The table below gives the band gap and ionisation energy of 13 films that contain tellurium, all calculated with r2SCAN in VASP 6.6.1. The crystal structures themselves come from an earlier relaxation with PBEsol.

| crystal | crystal structure | film | band gap (eV) | ionisation energy (eV) |
|---|---|---|---|---|
| ZnTe(11-20) | wurtzite | 8.6 Å | 2.6 | 5.59 |
| MgZnTe2(11-20) | R3m | 11.0 Å | 2.5 | 5.73 |
| HfTeO(11-20) | P3m1 | 3.5 Å | 2.4 | 6.18 |
| Cd2HgTe2Se(11-20) | P3m1 | 4.5 Å | 2.0 | 5.54 |
| Cd2TeSe(11-20) | P3m1 | 8.9 Å | 2.0 | 5.83 |
| Zn6Te5Se(100) | C2 | 6.4 Å | 1.9 | 5.54 |
| CdTe(10-10) | wurtzite | 15.9 Å | 1.6 | 5.50 |
| Y2TeO2(100) | I4/mmm | 3.9 Å | 1.6 | 4.65 |
| Zn3Hg2Te5(100) | I-4m2 | 8.8 Å | 1.3 | 5.14 |
| Pb3TeSeS(110) | I4mm | 9.3 Å | 0.9 | 4.46 |
| Zn3Hg3Te2Se4(100) | – | 11 Å, Te at the surface | 0.8 | 5.03 |
| MnTe(11-20) | wurtzite | 8.9 Å | 0.8 | 4.94 |
| Rh4BiAs3Te4(001) | – | 12 Å, Bi at the surface | 0.2 | 4.56 |

- There is a general tendency for the ionisation energy to be higher where the band gap is larger.
- The trend breaks down for ZnTe(11-20) and HfTeO(11-20). Although ZnTe(11-20) has the larger band gap of the two (2.6 eV and 2.4 eV), its ionisation energy is lower than that of HfTeO(11-20) (5.59 eV and 6.18 eV).
- ZnTe(11-20) has the largest band gap in the table, at 2.6 eV, and Rh4BiAs3Te4(001) the smallest, at 0.2 eV.